The workflow computed band gaps for 12 crystals of space group R32 that contain oxygen. It used LAK as the method and VASP as the program. The results are collected in the following table. The crystal structures were relaxed beforehand with PBE. The mean atomic mass is not a calculated result. It follows directly from the chemical formula.

| crystal | mean atomic mass (u) | band gap (eV) |
|---|---|---|
| BaLaSn2O6 | 60.97 | 0.0 |
| SrSnBi2O6 | 72.03 | 1.1 |
| CdSnO3 | 55.82 | 1.2 |
| SrAl2SnO6 | 35.63 | 1.3 |
| SrLu2SnO6 | 65.23 | 1.7 |
| SrLa2SnO6 | 58.01 | 2.1 |
| ZrAl2PbO6 | 44.84 | 2.6 |
| YAl2InO6 | 35.37 | 3.1 |
| NaLiTa2O6 | 48.78 | 3.7 |
| SrZrAl2O6 | 32.88 | 4.0 |
| CaZrAl2O6 | 28.13 | 4.3 |
| LaScAl2O6 | 33.38 | 4.4 |

Of all crystals in the table, LaScAl2O6 has the largest band gap, with 4.4 eV. BaLaSn2O6 has the smallest, with 0.0 eV. Crystals with a higher mean atomic mass mostly have a smaller band gap. Compare SrLu2SnO6 with CdSnO3. The mean atomic mass is 65.23 u for SrLu2SnO6 and 55.82 u for CdSnO3, so it is higher for SrLu2SnO6. The band gap is 1.7 eV for SrLu2SnO6 and 1.2 eV for CdSnO3, which is larger for SrLu2SnO6. A further exception concerns SrLa2SnO6 and SrAl2SnO6. Of the two, SrLa2SnO6 has the higher mean atomic mass: 58.01 u compared with 35.63 u. Yet the band gap of SrLa2SnO6 is larger than that of SrAl2SnO6: 2.1 eV compared with 1.3 eV.